**Properties of films that contain germanium: ionisation energy, electron affinity and band gap**

The table lists the ionisation energy, electron affinity and band gap of 12 films that contain germanium, as calculated with PBE in CP2K 2026.2.

```
crystal	crystal structure	film	ionisation energy (eV)	electron affinity (eV)	band gap (eV)
Ge5Sn(100)	C2/m	12.5 Å, H-capped	4.29	4.138	0.149
Si2GeSnC2(100)	I-4m2	3.5 Å	3.85	3.642	0.213
GeSnTeSe(11-20)	R3m	6.4 Å	4.69	4.149	0.540
GePb4C3(11-20)	P3m1	3.9 Å	4.82	4.148	0.670
Ge2TeS(010)	Cm	16.1 Å	4.86	3.915	0.944
SiGe(100)	Pmma	11.9 Å, H-capped	4.21	3.201	1.012
ZrGeTe4(110)	Cmc2_1	3.8 Å	4.98	3.828	1.156
GeSn(11-20)	R-3m	4.4 Å, H-capped	5.05	3.654	1.394
Si5Ge(010)	Imm2	5.8 Å, H-capped	4.66	3.105	1.550
SiGeSn(110)	C2/m	7.9 Å, H-capped	4.98	3.339	1.644
Ge3Sn(11-20)	P3m1	4.2 Å, H-capped	5.42	2.984	2.434
Si3Ge(010)	P2_1/m	3.9 Å, H-capped	5.62	2.632	2.989
```

Of the listed crystals, Si3Ge(010) has the highest ionisation energy, at 5.62 eV, and Si2GeSnC2(100) the lowest, at 3.85 eV. In general, the band gap is larger where the ionisation energy is higher. An exception is seen for GeSnTeSe(11-20) and SiGe(100): GeSnTeSe(11-20) has the higher ionisation energy of the two (4.69 eV against 4.21 eV), yet its band gap is smaller (0.540 eV against 1.012 eV). A further exception is given by Ge2TeS(010) and Si5Ge(010): the ionisation energy of Ge2TeS(010) is higher (4.86 eV against 4.66 eV), yet its band gap is smaller (0.944 eV against 1.550 eV).